**Electron affinity, ionisation energy and band gap across sheets that contain platinum**

For 12 sheets that contain platinum I calculated the electron affinity, ionisation energy and band gap with PBEsol, using GPAW, and collected the results below.

| crystal | electron affinity (eV) | ionisation energy (eV) | band gap (eV) |
|---|---|---|---|
| Hf2PtSnS8 | 5.35 | 6.27 | 0.92 |
| PtO2 | 5.18 | 6.89 | 1.71 |
| PtSnTe4 | 4.86 | 4.91 | 0.00 |
| HfPtSnSe6 | 4.85 | 5.53 | 0.69 |
| Pt3SnS8 | 4.84 | 6.11 | 1.27 |
| Pt2SnS6 | 4.67 | 6.12 | 1.45 |
| PtSnTeSeS2 | 4.67 | 4.96 | 0.30 |
| Pt3SnSe8 | 4.59 | 5.55 | 0.97 |
| Pt4SnSe10 | 4.45 | 5.42 | 0.97 |
| Pt3Se4S2 | 4.43 | 5.87 | 1.44 |
| Pt2SnTe6 | 4.37 | 4.68 | 0.30 |
| PdPtTe2S2 | 3.91 | 5.00 | 1.09 |

PtO2 has the highest ionisation energy in the table at 6.89 eV, and Pt2SnTe6 the lowest at 4.68 eV. On the whole, ionisation energy goes up with band gap: where the band gap is larger, the ionisation energy tends to be higher too.

Compare Pt3Se4S2 and Hf2PtSnS8: Pt3Se4S2 has a band gap of 1.44 eV and Hf2PtSnS8 one of 0.92 eV, so Pt3Se4S2 has the larger band gap. Its ionisation energy is lower, though: 5.87 eV for Pt3Se4S2, 6.27 eV for Hf2PtSnS8. Mean ionisation energy: 4.89 eV for the 4 crystals that contain tellurium, 5.97 eV for all others.